This table gives calculated values of the density, density of states near the Fermi level and volume per atom for 8 crystals that contain zirconium. The calculations were carried out with PBEsol in GPAW 26.7.0.

```
crystal            density (g/cm³)  DOS within 0.2 eV of the Fermi level (states/eV per atom)  volume per atom (Å³)
Zr3Ga2 (P4/mbm)                7.1                                                       1.07                 19.38
ZrSe (NiAs type)               7.4                                                       0.36                 19.21
ZrTaSi2 (Pmmn)                 8.2                                                       0.43                 16.69
ZrV2 (I4/mmm)                  6.7                                                       1.30                 16.07
Zr2TiMoSi4 (Pm)                5.8                                                       0.58                 15.73
ZrTi2WSi4 (Pmmm)               6.7                                                       0.62                 15.01
ZrMn2Ru4Mo (R-3m)             10.1                                                       0.73                 14.43
Zr2MoN3 (P-3m1)                8.0                                                       0.50                 11.05
```

Among the crystals in the table, Zr3Ga2 has the largest volume per atom, at 19.38 Å³, and Zr2MoN3 the smallest, at 11.05 Å³. Sorting the crystals by volume per atom reveals no consistent pattern in their density. Density can be written as the mean atomic mass divided by the volume per atom. When these are in u and Å³, the factor 1.6605 gives the density in g/cm³. Grouping the table shows a difference in volume per atom: a mean of 13.74 Å³ for the 3 crystals that contain molybdenum, and 17.27 Å³ for the rest.